**Minimum optical phonon frequency, lattice parameter a and longitudinal speed of sound of crystals of the Cu3Au type that contain ruthenium**

Below are 7 crystals of the Cu3Au type that contain ruthenium. For each, minimum optical phonon frequency, lattice parameter a and longitudinal speed of sound were calculated with PET-OMat-S, using UPET.

```
crystal  min. optical phonon at Γ (cm⁻¹)  a (Å)  longitudinal speed of sound (km/s)
Ni3Ru                             178.50   3.60                               5.705
VRu3                              129.70   3.80                               6.268
RhRu3                             115.28   3.81                               6.573
TaRu3                             104.66   3.90                               5.487
PdRu3                              90.97   3.83                               6.245
AgRu3                              62.57   3.88                               5.592
Ru3Ge                             -87.95   3.84                               4.896
```

A higher minimum optical phonon frequency mostly goes with a smaller lattice parameter a. TaRu3 does not follow this. Its minimum optical phonon frequency is higher than that of Ru3Ge, 104.66 cm⁻¹ against -87.95 cm⁻¹. Yet its lattice parameter a is larger: 3.90 Å against 3.84 Å. The minimum optical phonon frequency is highest for Ni3Ru (178.50 cm⁻¹) and lowest for Ru3Ge (-87.95 cm⁻¹). Negative entries in the phonon table are imaginary frequencies. They mean the structure cannot remain stable in the form used here.